### Results for crystals of space group R-3c that contain oxygen: band gaps

For 7 crystals of space group R-3c that contain oxygen, the table shows band gaps. These are results of GLLB-SC calculations run in GPAW 26.7.0. Geometries come from an earlier relaxation with PBE. Mean atomic mass is taken from the formula rather than calculated.

| crystal | mean atomic mass (u) | band gap (eV) |
|---|---|---|
| MgCO3 | 16.9 | 8.5 |
| NaNO3 | 17.0 | 5.6 |
| Al2O3 | 20.4 | 9.2 |
| ZnCO3 | 25.1 | 6.2 |
| LiNbO3 | 29.6 | 4.8 |
| NbCuO3 | 40.9 | 1.9 |
| TeO3 | 43.9 | 2.5 |

Of the crystals listed, Al2O3 has the largest band gap (9.2 eV). The smallest belongs to NbCuO3 (1.9 eV). On the whole, the mean atomic mass is lower where the band gap is larger. Al2O3 goes against this. Its band gap is larger than that of MgCO3 (9.2 eV against 8.5 eV), yet its mean atomic mass is higher (20.4 u against 16.9 u).